Using PySCF 2.15.1 at the LDA level, we calculated the work function and density of states near the Fermi level of 9 films with (001) faces. The table summarizes the results. These calculations start from structures relaxed with PBEsol.

| crystal | crystal structure | film | work function (eV) | DOS within 0.2 eV of the Fermi level (states/eV per atom) |
|---|---|---|---|---|
| Ta(001) | bcc | 9.8 Å | 4.221 | 0.819 |
| Hf2Au(001) | I4/mmm | 11.5 Å | 4.427 | 1.466 |
| GaSn2Bi3(001) | – | 10 Å, Ga at the surface | 4.515 | 0.475 |
| NbC(001) | rock salt | 11.1 Å | 4.152 | 0.357 |
| Mo(001) | – | 11 Å, Mo at the surface | 3.429 | 0.904 |
| PrAs(001) | rock salt | 5.9 Å | 4.071 | 3.275 |
| PdSe2(001) | Pa-3 | 9.4 Å | 4.951 | 0.403 |
| LaC2(001) | I4/mmm | 13.1 Å | 4.377 | 0.312 |
| Pt2Rh3(001) | – | 9 Å, Pt at the surface | 5.913 | 1.482 |

No consistent trend connects the density of states near the Fermi level with the work function here. The density of states near the Fermi level of Hf2Au(001), 1.466 states/eV per atom, is close to that of Pt2Rh3(001), 1.482 states/eV per atom. Their work functions, 4.427 eV and 5.913 eV, are not.